# Point defects in crystals that contain phosphorus: defect formation energy and maximum shift of a host atom

I calculated the defect formation energy and maximum shift of a host atom of 13 point defects in crystals that contain phosphorus with MACE-MPA-0, running MACE 0.3.16, and set out the values in the table below.

| crystal | crystal structure | defect | defect formation energy (eV) | max. shift of a host atom (Å) |
|---|---|---|---|---|
| Nb4AsP3 | Cm | P vacancy (site 2 of 3), cell of 23 atoms | 3.448 | 0.051 |
| AlBP2 | Pm | P-on-Al antisite (site 3 of 3), cell of 24 atoms | 1.201 | 0.058 |
| Al4AsP3 | P-43m | As-on-P antisite, cell of 32 atoms | 0.308 | 0.066 |
| Ti5P4C | R-3m | P vacancy (site 1 of 2), cell of 29 atoms | 1.808 | 0.108 |
| AlGaIn2P4 | P-42m | Ga vacancy, cell of 31 atoms | 3.136 | 0.111 |
| In6PN5 | P3m1 | N vacancy (site 4 of 5), cell of 35 atoms | 1.162 | 0.191 |
| In4SbAs2P | Pmm2 | P-on-Sb antisite, cell of 32 atoms | -0.224 | 0.214 |
| Ga2In2As3P | R3m | Ga vacancy (next to 3 As and 1 P), cell of 31 atoms | 2.519 | 0.221 |
| AlIn2P3 | P3m1 | Al vacancy, cell of 23 atoms | 3.631 | 0.284 |
| Al2GaAs2P | P3m1 | Ga vacancy, cell of 23 atoms | 3.089 | 0.294 |
| Mg2CdPI2Cl | P4/mmm | Cl vacancy, cell of 27 atoms | 2.648 | 0.369 |
| Ga2In3As4P | R3m | Ga vacancy (site 1 of 2), cell of 29 atoms | 2.323 | 0.417 |
| GaIn5Sb2P4 | C222 | In vacancy (site 1 of 3), cell of 23 atoms | 1.484 | 0.464 |

The maximum shift of a host atom gives little indication of the defect formation energy here. The two do not appear to be related in any clear way. I have separated the 5 crystals that contain gallium from the rest. Their mean maximum shift of a host atom is 0.301 Å, against 0.168 Å for the others. No crystal in the table exceeds the In vacancy in GaIn5Sb2P4 in maximum shift of a host atom (0.464 Å), and none falls below the P vacancy in Nb4AsP3 (0.051 Å).

Each defect is taken as neutral, and atoms are exchanged with the pure elements when computing its energy.